## Crystals that contain selenium and their calculated density, minimum direct gap and volume per atom

Calculated values of the density, minimum direct gap and volume per atom for 13 crystals that contain selenium are summarized below. The calculations used rVV10 as implemented in Quantum ESPRESSO 7.5. Unlike the other columns, the mean atomic mass is fixed by the formula and was not calculated.

```
crystal      structure  density (g/cm³)  minimum direct gap (eV)  mean atomic mass (u)  volume per atom (Å³)
WSeS             P-3m1              8.2                      1.6                  98.3                  20.0
W2Se3S            P3m1              8.6                      1.2                 106.1                  20.5
Mo2Se3S          P-3m1              6.2                      1.3                  76.8                  20.6
WSe2          P6_3/mmc              8.9                      1.4                 113.9                  21.2
Zn2SeS            P3m1              4.6                      1.2                  60.4                  21.8
Sc2Ge2Se2S3       P3m1              4.0                      1.0                  54.4                  22.5
ZnSe          wurtzite              5.0                      0.9                  72.2                  23.9
SiSe2           C222_1              3.6                      1.7                  62.0                  28.7
GeBi2Se4           R3m              6.6                      0.3                 115.2                  28.8
PbSe              Cmcm              8.1                      0.7                 143.1                  29.3
CdSe          wurtzite              5.4                      0.3                  95.7                  29.6
HgPbSe2           P3m1              6.6                      0.4                 141.4                  35.3
PbSe          P6_3/mmc              6.4                      1.1                 143.1                  36.9
```

A mean minimum direct gap of 1.4 eV is found for the 3 crystals that contain tungsten, compared with 0.9 eV for the rest. A larger minimum direct gap is mostly accompanied by a smaller volume per atom in this set, though not in every case. An example that departs from the trend is SiSe2. Its minimum direct gap of 1.7 eV lies above the 1.2 eV of W2Se3S, yet its volume per atom is larger: 28.7 Å³ against 20.5 Å³.